Densities of states near the Fermi level of crystals that contain copper

The table gives the densities of states near the Fermi level calculated for 10 crystals that contain copper. The calculations were performed with VASP at the LDA level. Prior to these calculations, all structures were relaxed at the PBE level. The mean atomic mass was obtained from the formula and not from the calculations.

```
crystal             DOS within 0.2 eV of the Fermi level (states/eV per atom)  mean atomic mass (u)
CuAg2AuSn2 (P-3m1)                                                      0.342                   119
CuAuPd2Sn2 (P-3m1)                                                      0.297                   118
Cu3Ag3Sn2 (R-3m)                                                        0.246                    94
InCu2 (P6_3/mmc)                                                        0.203                    81
NiCu5Sn2 (Pmm2)                                                         0.345                    77
Co3Cu3Sn2 (R-3m)                                                        0.881                    76
Ni2CuSn (Amm2)                                                          0.625                    75
Al3Cu3Ru2 (P-6m2)                                                       0.453                    59
Al3Ni2Cu3 (P-6m2)                                                       0.482                    49
Mn6Cu2CO (P4/mmm)                                                       0.950                    48
```

In most cases, the density of states near the Fermi level is lower where the mean atomic mass is higher. Contrary to this tendency, CuAg2AuSn2 has a higher mean atomic mass than InCu2 (119 u against 81 u), while its density of states near the Fermi level is higher (0.342 states/eV per atom against 0.203 states/eV per atom). A further exception is found for Co3Cu3Sn2 and Al3Cu3Ru2. Although the mean atomic mass of Co3Cu3Sn2 is higher (76 u against 59 u), its density of states near the Fermi level is higher (0.881 states/eV per atom against 0.453 states/eV per atom). The mean atomic mass of NiCu5Sn2 and Co3Cu3Sn2 is almost the same (77 u and 76 u), but their density of states near the Fermi level differs clearly (0.345 states/eV per atom and 0.881 states/eV per atom). Of all entries, Mn6Cu2CO shows the highest density of states near the Fermi level (0.950 states/eV per atom) and InCu2 the lowest (0.203 states/eV per atom).